# Calculated density, mean nearest-neighbour distance, shear modulus and band gap for crystals that contain osmium

The following table gives calculated density, mean nearest-neighbour distance, shear modulus and band gap for 10 crystals that contain osmium. The calculations used r2SCAN and were carried out with VASP.

```
crystal     structure  density (g/cm³)  mean nearest-neighbour distance (Å)  shear modulus (GPa)  band gap (eV)
Os7Re           P-6m2            22.32                                 2.68                  277            0.0
OsRe             Pmma            21.80                                 2.69                  248            0.0
OsRe7           P-6m2            21.22                                 2.73                  196            0.0
ThOs2Ge2       I4/mmm            13.67                                 2.63                   84            0.0
TiOs        CsCl type            13.49                                 2.67                  146            0.0
OsSi            P2_13            13.41                                 2.38                   85            0.6
Al3GaOs2           C2            10.60                                 2.58                  124            0.6
OsSe2            Pnnm            10.37                                 2.46                  102            0.5
Ba2GaOsO6       Fm-3m             8.13                                 2.16                   91            0.8
Ba2AlOsSe6      Fm-3m             6.37                                 2.71                   24            0.0
```

Across the table, the density mostly rises with the shear modulus, though not in every case. The tendency does not hold for Al3GaOs2 and ThOs2Ge2. Although the shear modulus of Al3GaOs2 is higher (124 GPa compared with 84 GPa), its density, 10.60 g/cm³, is lower than that of ThOs2Ge2, 13.67 g/cm³. Another exception is found for OsSe2 and OsSi. Of the two, OsSe2 has the higher shear modulus, at 102 GPa against 85 GPa, while its density (10.37 g/cm³) is lower than that of OsSi (13.41 g/cm³). The mean shear modulus is 240 GPa for the 3 crystals that contain rhenium and 94 GPa for the rest of the table.